**Calculated maximum atomic spin moment and band gap on the k-point mesh of crystals of four elements**

We calculated the maximum atomic spin moment and band gap on the k-point mesh of 18 crystals of four elements with r2SCAN as implemented in VASP, and the values are collected in the table. These calculations were performed on structures previously relaxed with PBE+U. A gap below 0.1 eV counts as zero. The mean atomic mass column was determined from the composition alone and did not depend on the calculations.

```
crystal      structure  mean atomic mass (u)  max. spin moment of an atom (μB)  gap on the k-point mesh (eV)
BaVCrO4           Pmmn                 43.47                               2.8                           0.8
NbVBi3O9          P2_1                 65.34                               1.0                           0.7
CrNi2P2O8       P2_1/c                 27.64                               3.7                           0.7
Zn2Fe2Ir2O9      P-3c1                 51.39                               4.0                           0.0
CsNiSi3O8           C2                 31.07                               2.0                           1.6
Y2CoAsO7          Imma                 38.51                               3.0                           0.9
Na4CrCuF8       P4/mmm                 25.68                               3.5                           0.0
BaCaV2O6          Cmcm                 37.53                               0.9                           0.0
CsK3Mn2F12       P-4m2                 32.67                               2.8                           3.4
NaMnBe3F9        P-6c2                 19.71                               4.7                           4.3
K2Ni2O3F2         C2/m                 31.29                               1.8                           0.9
Rb2TlFeF6        Fm-3m                 54.51                               4.3                           2.0
Rb2VFeF8          P2/c                 35.81                               4.2                           0.5
HfNb2FeO8           P2                 45.68                               3.6                           0.6
VZnCrO4           Imma                 33.19                               2.9                           0.0
CsVHgF6           Imma                 55.38                               1.8                           0.6
Rb6NiGe2O8         P-1                 49.69                               0.0                           1.3
Mn3Zn2SbO8      P6_3mc                 38.95                               4.3                           0.0
```

The mean band gap on the k-point mesh was 2.6 eV among the 3 crystals that contain manganese and 0.7 eV among those that did not. Within this table, the mean atomic mass could not be predicted from the band gap on the k-point mesh.